# The electron affinity, ionisation energy and band gap of films that contain sulfur

We collect here the electron affinity, ionisation energy and band gap of 7 films that contain sulfur. r2SCAN+SOC calculations in the unnamed plane-wave code provide every value. Before these calculations, the crystal structures had been relaxed with r2SCAN.

| crystal | crystal structure | film | electron affinity (eV) | ionisation energy (eV) | band gap (eV) |
|---|---|---|---|---|---|
| InBiS2(010) | P2_1/m | 11.1 Å | 4.7 | 5.365 | 0.63 |
| CuSiAsS(11-20) | R3m | 7.5 Å | 4.7 | 5.341 | 0.64 |
| Cu2GeS3(100) | Imm2 | 3.7 Å | 4.0 | 5.039 | 1.05 |
| InCdSbS(11-20) | R3m | 11.0 Å | 4.0 | 5.078 | 1.12 |
| Ag2S(100) | P4_32_12 | 8.9 Å | 4.5 | 5.671 | 1.21 |
| HgGeS(11-20) | P3m1 | 5.3 Å | 4.3 | 5.561 | 1.26 |
| LaHS(100) | P4/nmm | 8.1 Å | 2.7 | 4.341 | 1.66 |

InBiS2(010) has the smallest band gap of the set and LaHS(100) the largest, with 0.63 eV and 1.66 eV. On the whole, the band gap falls as the electron affinity rises: where the electron affinity is larger, the band gap is mostly smaller. Compare Ag2S(100) with Cu2GeS3(100): the electron affinity of Ag2S(100), 4.5 eV, exceeds that of Cu2GeS3(100), 4.0 eV, yet the band gap of Ag2S(100), 1.21 eV, is larger than the 1.05 eV of Cu2GeS3(100).